Results for crystals of space group P3m1 that contain phosphorus: minimum optical phonon frequency, density and lattice parameter a

This table holds minimum optical phonon frequency, density and lattice parameter a of 12 crystals of space group P3m1 that contain phosphorus, each computed with MACE-MPA-0+D3(BJ) using MACE 0.3.16.

| crystal | min. optical phonon at Γ (cm⁻¹) | density (g/cm³) | a (Å) |
|---|---|---|---|
| CaMg2BiP | 102.96 | 4.4 | 4.420 |
| GaBSbP | 81.00 | 5.0 | 3.749 |
| Al3AsP2 | 80.06 | 2.9 | 3.893 |
| Ga2AsP | 78.42 | 4.7 | 3.929 |
| Al4SbAs2P | 52.92 | 3.6 | 4.017 |
| AlGa2P3 | 48.01 | 3.5 | 3.859 |
| AlIn2AsP2 | 47.44 | 4.4 | 4.107 |
| CuSbPCl | 44.94 | 5.3 | 3.613 |
| CuSbPBr | 44.45 | 5.8 | 3.710 |
| In6SbAs2P3 | 24.07 | 5.2 | 4.297 |
| BiPTe2 | 21.61 | 7.3 | 4.166 |
| CuSbPI | 15.03 | 6.1 | 3.828 |

- The minimum optical phonon frequency is highest for CaMg2BiP and lowest for CuSbPI, at 102.96 cm⁻¹ and 15.03 cm⁻¹.
- Where the density is higher, the minimum optical phonon frequency is lower in most cases.
- Not every pair follows this. For GaBSbP the density is 5.0 g/cm³, for AlGa2P3 it is 3.5 g/cm³, yet the minimum optical phonon frequency of GaBSbP, at 81.00 cm⁻¹, is higher than the 48.01 cm⁻¹ of AlGa2P3.
- A further exception: CaMg2BiP has the higher density (4.4 g/cm³ against 2.9 g/cm³), yet its minimum optical phonon frequency is higher than that of Al3AsP2 (102.96 cm⁻¹ against 80.06 cm⁻¹).
- Replacing one element by the next one down its group lowers the minimum optical phonon frequency at every step: CuSbPCl 44.94 cm⁻¹, CuSbPBr 44.45 cm⁻¹, CuSbPI 15.03 cm⁻¹.
- Averaged over the 3 crystals that contain copper, the minimum optical phonon frequency is 34.81 cm⁻¹, against 59.61 cm⁻¹ for the remaining ones.